**Sheets that contain selenium: calculated mean nearest-neighbour distance and minimum direct gap**

The table lists the mean nearest-neighbour distance and minimum direct gap of 9 sheets that contain selenium, calculated with r2SCAN+D3(BJ) in GPAW 26.7.0.

| crystal | form | mean nearest-neighbour distance (Å) | minimum direct gap (eV) |
|---|---|---|---|
| GaInSeS | turned 180°, Se over In | 2.4912 | 1.7 |
| GeAsSe | 3 layers | 2.3906 | 2.1 |
| AlSe | 4 layers | 2.4520 | 2.6 |
| HfTeSe | 2 layers | 2.7395 | 1.0 |
| MoSe2 | single layer | 2.5338 | 1.6 |
| Bi2Te2Se | turned 180°, Te over Te | 3.0150 | 0.9 |
| Mo2Se3S | single layer | 2.4634 | 1.6 |
| Hf2TeSeS2 | 2 layers | 2.6167 | 0.4 |
| PtSe2 | single layer | 2.5068 | 1.8 |

The largest minimum direct gap in the table is found for AlSe (2.6 eV), the smallest for Hf2TeSeS2 (0.4 eV). A larger minimum direct gap mostly goes with a smaller mean nearest-neighbour distance.

The tendency does not hold for PtSe2 compared with Mo2Se3S. With minimum direct gap values of 1.8 eV and 1.6 eV, their mean nearest-neighbour distances are 2.5068 Å and 2.4634 Å, so the mean nearest-neighbour distance of PtSe2 is larger. The 3 crystals that contain tellurium have a mean minimum direct gap of 0.8 eV, the others one of 1.9 eV.